### Electron affinity, ionisation energy and band gap of films that contain zinc from calculation

We calculated the electron affinity, ionisation energy and band gap of 8 films that contain zinc with PBEsol+D3(BJ) in GPAW 26.7.0, and the table collects the results. A relaxation with r2SCAN preceded these calculations and fixed the structures.

```
crystal           crystal structure    film  electron affinity (eV)  ionisation energy (eV)  band gap (eV)
Zn2TeSe(11-20)                 P3m1   4.2 Å                   3.108                     5.8            2.7
ZnSe(10-10)                wurtzite   3.5 Å                   3.230                     5.7            2.5
ZnBeCdSe3(11-20)               P3m1   7.9 Å                   3.892                     5.8            1.9
Mg2Zn4Te3S3(010)                 Cm  18.5 Å                   4.029                     5.3            1.3
ZnHgTeSe(11-20)                P3m1   6.5 Å                   4.182                     5.5            1.4
ZnCdSe2(11-20)                 P3m1  10.3 Å                   4.221                     5.7            1.5
ZnCdSeS(010)                 Pmc2_1  21.1 Å                   4.477                     5.6            1.2
MgZnSe2(10-10)                 R-3m   7.7 Å                   4.631                     5.1            0.5
```

A larger band gap tends to go with a smaller electron affinity in this table. For ZnCdSe2(11-20) and Mg2Zn4Te3S3(010), the band gap is 1.5 eV and 1.3 eV, and the electron affinity is 4.221 eV and 4.029 eV. Here the crystal with the larger band gap has the larger electron affinity, against the tendency. The band gap ranges from 0.5 eV for MgZnSe2(10-10) to 2.7 eV for Zn2TeSe(11-20).